### Computed Young's modulus and Debye temperature of crystals that contain palladium

The following table presents the Young's modulus and Debye temperature of 17 crystals that contain palladium, as calculated with EAM using LAMMPS 22 Jul 2025.

<table>
<tr><th>crystal</th><th>structure</th><th>Young's modulus (GPa)</th><th>elastic Debye temperature (K)</th></tr>
<tr><td>TaPd8</td><td>I4/mmm</td><td>93.0</td><td>220.97</td></tr>
<tr><td>AuPd4</td><td>R-3m</td><td>118.2</td><td>240.00</td></tr>
<tr><td>Fe12PdPt3</td><td>I4/mmm</td><td>110.4</td><td>271.03</td></tr>
<tr><td>NiPd</td><td>P-3m1</td><td>130.1</td><td>304.70</td></tr>
<tr><td>CoNi2PdPt</td><td>Pc</td><td>156.9</td><td>307.87</td></tr>
<tr><td>FePd3</td><td>Pmmm</td><td>152.0</td><td>311.06</td></tr>
<tr><td>Co2Ni2CuPd3</td><td>Pmm2</td><td>134.3</td><td>318.13</td></tr>
<tr><td>Fe3Co4Pd4Pt</td><td>Pmm2</td><td>153.4</td><td>323.60</td></tr>
<tr><td>Fe8Co4Ni3Pd</td><td>Pmm2</td><td>118.2</td><td>332.44</td></tr>
<tr><td>Co2NiPd2</td><td>R3m</td><td>153.5</td><td>339.57</td></tr>
<tr><td>Co10Ag3Pd</td><td>Pm</td><td>145.2</td><td>341.81</td></tr>
<tr><td>Co5Pd2</td><td>C2/m</td><td>148.4</td><td>342.81</td></tr>
<tr><td>Fe2Co6Ni6PdPt</td><td>I-42m</td><td>162.9</td><td>362.83</td></tr>
<tr><td>Co3Ni7PdPt</td><td>Pmmm</td><td>176.7</td><td>368.40</td></tr>
<tr><td>Fe2Ni5Pd</td><td>Pmmm</td><td>154.6</td><td>371.95</td></tr>
<tr><td>Fe2CoNi4Pd</td><td>C2/m</td><td>155.6</td><td>373.73</td></tr>
<tr><td>Fe4Pd</td><td>R-3m</td><td>189.0</td><td>408.04</td></tr>
</table>

A higher Young's modulus is, for the most part, accompanied by a higher Debye temperature. A counterexample is provided by CoNi2PdPt and Co10Ag3Pd. With a Young's modulus of 156.9 GPa, CoNi2PdPt exceeds the 145.2 GPa of Co10Ag3Pd in this respect, yet its Debye temperature is lower: 307.87 K, as opposed to 341.81 K for Co10Ag3Pd. A further exception is found for FePd3 and Fe8Co4Ni3Pd: FePd3 has the higher Young's modulus of the two (152.0 GPa against 118.2 GPa), yet its Debye temperature of 311.06 K is lower than that of Fe8Co4Ni3Pd (332.44 K). Among the crystals in the table, Fe4Pd has the highest Young's modulus, at 189.0 GPa, and TaPd8 has the lowest Young's modulus, at 93.0 GPa.